### Table of maximum gap near the Fermi level, distance to the site's neighbours and change in volume per atom for point defects in crystals that contain silver

The table lists the maximum gap near the Fermi level, distance to the site's neighbours and change in volume per atom of 7 point defects in crystals that contain silver, all calculated with GFN1-xTB in tblite 0.8.0.

| crystal | crystal structure | defect | max. gap near the Fermi level (eV) | mean distance to neighbours (Å) | change in volume (%) |
|---|---|---|---|---|---|
| AgI | zinc blende | Na-doped, cell of 32 atoms | 2.74 | 2.954 | 0.656 |
| Ag4Br3Cl | Pm-3m | Li-doped, cell of 32 atoms | 1.62 | 2.758 | -1.381 |
| AgCl | rock salt | 25% S | 1.05 | 2.742 | -5.026 |
| ZnAg2I4 | Pmn2_1 | Li-doped, cell of 28 atoms | 2.88 | 2.715 | -2.229 |
| MgAg6Cl8 | Fm-3m | S-doped, cell of 30 atoms | 1.59 | 2.613 | -1.245 |
| Cu5AgI6 | Pm | 8.33% Te | 2.54 | 2.582 | -1.425 |
| CuAg3Cl4 | P-43m | Zn-doped, cell of 32 atoms | 1.85 | 2.295 | 0.470 |

The largest change in volume per atom belongs to Na-doped AgI (0.656 %) and the smallest to AgCl with 25% S (-5.026 %). Whether the change in volume per atom is high or low tells little about the maximum gap near the Fermi level of these crystals.